# Calculated gap between filled and empty levels and maximum shift of a host atom for point defects in crystals that contain selenium

Values of gap between filled and empty levels and maximum shift of a host atom for 6 point defects in crystals that contain selenium. They were calculated in VASP with r2SCAN+rVV10.

```
crystal	crystal structure	defect	gap between filled and empty levels (eV)	max. shift of a host atom (Å)
ZrHf2Se4S2	P3m1	Zr-on-Hf antisite (next to 3 S and 3 Se), cell of 36 atoms	0.65	0.031
Ge7SnSe7S	Pm	Ge interstitial, cell of 33 atoms	0.00	1.269
SnSeS	P3m1	Sn interstitial, cell of 25 atoms	0.00	0.298
WMoSe4	C2/m	W-on-Se antisite (site 4 of 4), cell of 24 atoms	0.00	0.137
Mo4Te5Se3	Pm	Te vacancy (site 5 of 5), cell of 23 atoms	0.29	0.152
WMo3Te6Se2	Pm	Te-on-Se antisite (next to 1 Mo and 2 W), cell of 24 atoms	0.86	0.054
```

There is a tendency here. Crystals with a larger maximum shift of a host atom usually have a smaller gap between filled and empty levels. The Te vacancy in Mo4Te5Se3 goes against this: its maximum shift of a host atom is larger than that of the W-on-Se antisite in WMoSe4 (0.152 Å against 0.137 Å), yet its gap between filled and empty levels is larger (0.29 eV against 0.00 eV).